# Lattice parameter b and effective electron mass of crystals of space group Pm that contain sulfur from calculation

The table below lists the lattice parameter b and effective electron mass of 10 crystals of space group Pm that contain sulfur, all of which were calculated with LDA in VASP.

| crystal | b (Å) | electron mass (mₑ) |
|---|---|---|
| Cd8Se7S | 4.236 | 0.054 |
| Zn8Cd2Te5Se4S | 4.142 | 0.078 |
| MgZnCd4Se5S | 4.155 | 0.087 |
| Zn8Cd2Te3Se4S3 | 4.038 | 0.095 |
| Zn5Hg3S8 | 3.856 | 0.105 |
| MgZnCd4Se3S3 | 4.082 | 0.108 |
| MgZnCd4S6 | 3.997 | 0.146 |
| Mg3ZnCd4S8 | 3.997 | 0.174 |
| Mg3Zn2Cd3S8 | 3.950 | 0.178 |
| Mg3Zn4CdS8 | 3.861 | 0.186 |

On the whole, the effective electron mass is smaller where the lattice parameter b is larger, even if not every pair of crystals follows this pattern. An exception to the trend appears when Mg3ZnCd4S8 is compared with Zn5Hg3S8. The lattice parameter b of Mg3ZnCd4S8, 3.997 Å, is larger than that of Zn5Hg3S8, 3.856 Å, and still its effective electron mass is larger, 0.174 mₑ against 0.105 mₑ. With lattice parameter b values of 3.856 Å and 3.861 Å, Zn5Hg3S8 and Mg3Zn4CdS8 are nearly equal in this respect, while their effective electron mass values, 0.105 mₑ and 0.186 mₑ, are clearly apart. Of all the crystals listed, Cd8Se7S shows the largest lattice parameter b (4.236 Å) and Zn5Hg3S8 the smallest (3.856 Å). Splitting the table into the 5 crystals that contain selenium and the rest, we obtain mean lattice parameter b values of 4.131 Å and 3.932 Å, respectively.